This section collects effective hole mass, bulk modulus and elastic constant C33 for 14 crystals of space group I-4m2. All values are my own PBEsol results from Quantum ESPRESSO.

| crystal | hole mass (mₑ) | bulk modulus (GPa) | C33 (GPa) |
|---|---|---|---|
| Cd3SeS2 | 0.22 | 58.32 | 70.1 |
| Al2GaSb2As | 0.11 | 59.00 | 86.6 |
| Al3Sb2As | 0.18 | 58.83 | 87.3 |
| MgZn2SeS2 | 0.41 | 67.06 | 88.1 |
| AlGa2Sb2P | 0.11 | 60.56 | 95.4 |
| AlGa2As3 | 0.12 | 70.82 | 108.8 |
| Al2GaAs2P | 0.22 | 76.34 | 113.3 |
| Zn2BeSeS2 | 0.37 | 79.70 | 115.4 |
| Al2Ga2InP5 | 0.26 | 81.79 | 122.9 |
| AlGa2P3 | 0.25 | 85.74 | 131.8 |
| Sc2AlN3 | 4.24 | 161.99 | 206.3 |
| NbAlO4 | 2.49 | 184.93 | 221.0 |
| AlGa2N3 | 0.46 | 193.97 | 273.0 |
| TiSi2SnO8 | 1.96 | 222.15 | 453.1 |

On the whole, the effective hole mass rises with the bulk modulus, though not for every pair. AlGa2Sb2P and Cd3SeS2 go against this: AlGa2Sb2P has the higher bulk modulus of the two (60.56 GPa against 58.32 GPa), yet its effective hole mass is smaller (0.11 mₑ against 0.22 mₑ). There is a further exception in my results. For AlGa2P3 I obtain a bulk modulus of 85.74 GPa and an effective hole mass of 0.25 mₑ, whereas for MgZn2SeS2 the values are 67.06 GPa and 0.41 mₑ. So AlGa2P3 has the higher bulk modulus, yet its effective hole mass is smaller than that of MgZn2SeS2. Averaged over the 7 crystals that contain gallium, the effective hole mass is 0.22 mₑ. For the rest it is 1.41 mₑ. Down the group, the effective hole mass drops steadily: AlGa2N3 0.46 mₑ, AlGa2P3 0.25 mₑ, AlGa2As3 0.12 mₑ.